## Table of minimum direct gap and effective electron mass for a set of crystals that contain silicon

Listed below are the minimum direct gap and effective electron mass of 13 crystals that contain silicon. All values are calculated, with revTPSS as the method and VASP as the program.

| crystal | structure | minimum direct gap (eV) | electron mass (mₑ) |
|---|---|---|---|
| SiC | R3m | 3.095 | 0.335 |
| Mg4Si2GeSnN8 | P1 | 2.859 | 0.274 |
| Si3N4 | Fd-3m | 3.412 | 0.377 |
| SiP2O7 | P6_3/m | 6.223 | 0.527 |
| TiSi3O8 | P2/m | 1.200 | 1.090 |
| Mg4HfSi2SnN8 | P1 | 2.779 | 0.312 |
| SiO2 | Pnma | 5.917 | 0.475 |
| Mg4ZrSi2SnN8 | P1 | 2.772 | 0.325 |
| ZrSi3O8 | C2/m | 3.156 | 1.174 |
| TiSi3Ge4 | P-43m | 0.647 | 0.405 |
| Si3SnO8 | C2/m | 3.429 | 0.348 |
| SnSiO4 | I4_1/a | 2.209 | 0.257 |
| SiC | zinc blende | 4.390 | 0.278 |

Among all entries, the effective electron mass is largest for ZrSi3O8, with 1.174 mₑ, and smallest for SnSiO4, with 0.257 mₑ. For these crystals, minimum direct gap and effective electron mass appear to vary independently of each other. Although the minimum direct gap of SiC (R3m) (3.095 eV) is close to that of ZrSi3O8 (3.156 eV), their effective electron masses differ markedly, at 0.335 mₑ and 1.174 mₑ.